For 12 crystals of four elements, the effective electron mass and minimum direct gap were calculated with PBEsol+D3(BJ) using GPAW and are given below. The geometries were taken from an earlier relaxation with PBE. Only the chemical formula is needed for the mean atomic mass, so it is not a result of the calculations.

| crystal | structure | electron mass (mₑ) | mean atomic mass (u) | minimum direct gap (eV) |
|---|---|---|---|---|
| AlIn2As2P | Cm | 0.04 | 73 | 0.4 |
| AlGa2InSe6 | Cm | 0.16 | 76 | 0.4 |
| Na5Sb5P6H2 | Cm | 0.45 | 51 | 0.7 |
| Cs2GePbI6 | P4/mmm | 0.17 | 131 | 0.8 |
| Mg3Cd3Te5Se | P3m1 | 0.11 | 94 | 1.0 |
| AlGa2AsP2 | P3m1 | 0.14 | 51 | 1.2 |
| Mg3Zn2CdO6 | Cm | 0.24 | 34 | 1.3 |
| Mg2Zn2TeSe3 | Cm | 0.14 | 68 | 1.3 |
| LiLaSn2O6 | Fm-3m | 0.20 | 48 | 1.3 |
| MgZn2CdS4 | Pm | 0.17 | 49 | 1.8 |
| AlGa2InO6 | Cm | 0.24 | 38 | 2.1 |
| KLi2AuO2 | I4mm | 1.15 | 47 | 3.1 |

In general, the effective electron mass is smaller where the mean atomic mass is higher. Cs2GePbI6 does not follow this tendency: its mean atomic mass is higher than that of AlIn2As2P (131 u compared with 73 u), yet its effective electron mass is larger (0.17 mₑ compared with 0.04 mₑ). The effective electron mass ranges from 0.04 mₑ for AlIn2As2P to 1.15 mₑ for KLi2AuO2.